## Crystals of space group Im-3m that contain iridium and their calculated Debye temperature and bulk modulus

For 7 crystals of space group Im-3m that contain iridium, the Debye temperature and bulk modulus were obtained from PBEsol calculations in VASP and are collected in the following table.

| crystal | elastic Debye temperature (K) | bulk modulus (GPa) |
|---|---|---|
| Ga4CoIr3 | 282.15 | 228.4 |
| AlGa3Ir4 | 287.97 | 247.1 |
| Sc3AlIr4 | 359.95 | 198.3 |
| Al3GaIr4 | 370.69 | 250.0 |
| ScAl3Ir4 | 404.83 | 229.5 |
| Al4RhIr3 | 432.19 | 239.9 |
| Al4Rh3Ir | 463.70 | 222.0 |

No clear relation between the bulk modulus and the Debye temperature is apparent in this table. The bulk modulus of Ga4CoIr3 and ScAl3Ir4 is almost the same (228.4 GPa and 229.5 GPa), but their Debye temperature differs clearly (282.15 K and 404.83 K).

A mean bulk modulus of 241.8 GPa is obtained for the 3 crystals that contain gallium, and one of 222.4 GPa for the remaining crystals. Of all entries, Al3GaIr4 shows the highest bulk modulus (250.0 GPa) and Sc3AlIr4 the lowest (198.3 GPa).